**Crystals with the rock-salt structure: Poisson's ratio, longitudinal speed of sound, Debye temperature and elastic constant C12**

This table lists Poisson's ratio, longitudinal speed of sound, Debye temperature and elastic constant C12 for 13 crystals with the rock-salt structure, all calculated with PET-OMat-S in UPET.

| crystal | Poisson's ratio | longitudinal speed of sound (km/s) | elastic Debye temperature (K) | C12 (GPa) |
|---|---|---|---|---|
| AlN | 0.177 | 10.87 | 1097.74 | 151.8 |
| TaC | 0.267 | 6.27 | 523.19 | 151.2 |
| CrC | 0.241 | 9.11 | 862.87 | 134.3 |
| NbN | 0.381 | 6.71 | 443.35 | 130.0 |
| HfC | 0.208 | 6.02 | 517.26 | 103.6 |
| YN | 0.193 | 7.34 | 606.17 | 78.0 |
| ScSe | 0.337 | 4.93 | 298.01 | 31.9 |
| ScSb | 0.287 | 4.43 | 272.88 | 23.4 |
| MnTe | 0.295 | 3.51 | 218.57 | 22.3 |
| NaH | 0.232 | 5.96 | 480.79 | 16.4 |
| CsF | 0.296 | 2.79 | 163.51 | 12.1 |
| TlCl | 0.337 | 2.23 | 113.48 | 9.7 |
| CeS | 0.265 | 4.54 | 298.74 | 7.0 |

Of all the crystals listed, AlN comes out with the highest elastic constant C12, 151.8 GPa, while CeS has the lowest, 7.0 GPa. Roughly speaking, crystals with a higher longitudinal speed of sound tend to have a higher elastic constant C12 too. One exception is YN against TaC: YN has the higher longitudinal speed of sound (7.34 km/s versus 6.27 km/s), but its elastic constant C12 is lower, 78.0 GPa versus 151.2 GPa.